Each row is one of 12 films with (11-20) faces, with its density of states near the Fermi level and work function as calculated with LDA in GPAW 26.7.0. Just so it's clear where the structures come from, they had been relaxed with PBEsol beforehand, not with the method used for these values.

```
crystal             crystal structure                    film  DOS within 0.2 eV of the Fermi level (states/eV per atom)  work function (eV)
Si6SnC(11-20)                     R3m                   7.5 Å                                                       0.21               4.587
AlCu(11-20)                   WC type                   9.7 Å                                                       0.29               4.282
TaN(11-20)                    WC type                   4.4 Å                                                       0.96               4.410
CdGeP2(11-20)                     R3m                   6.0 Å                                                       0.36               5.324
CaSi2(11-20)                CdI2 type                   7.8 Å                                                       0.34               4.037
Mg2Zr5Be3B5(11-20)                  –  8 Å, Mg at the surface                                                       0.52               3.949
NbSiC2(11-20)                     R3m                   4.8 Å                                                       0.28               4.638
NbN(11-20)                    WC type                   4.4 Å                                                       0.85               4.145
PtTeSe(11-20)                    P3m1                   7.9 Å                                                       0.68               5.311
MnTe(11-20)                  wurtzite                   6.6 Å                                                       0.61               4.876
Ni2BiAs(11-20)                  P-6m2                   7.6 Å                                                       0.63               4.791
CuIr(11-20)                   WC type                   6.6 Å                                                       1.26               5.059
```

If we look down the density of states near the Fermi level column, CuIr(11-20) has the highest density of states near the Fermi level, 1.26 states/eV per atom, while Si6SnC(11-20) has the lowest density of states near the Fermi level, 0.21 states/eV per atom. There is no obvious connection in this table between the work function of a crystal and its density of states near the Fermi level. Here's one grouping: 3 crystals that contain silicon, with a mean density of states near the Fermi level of 0.28 states/eV per atom, and the others, with a mean of 0.68 states/eV per atom.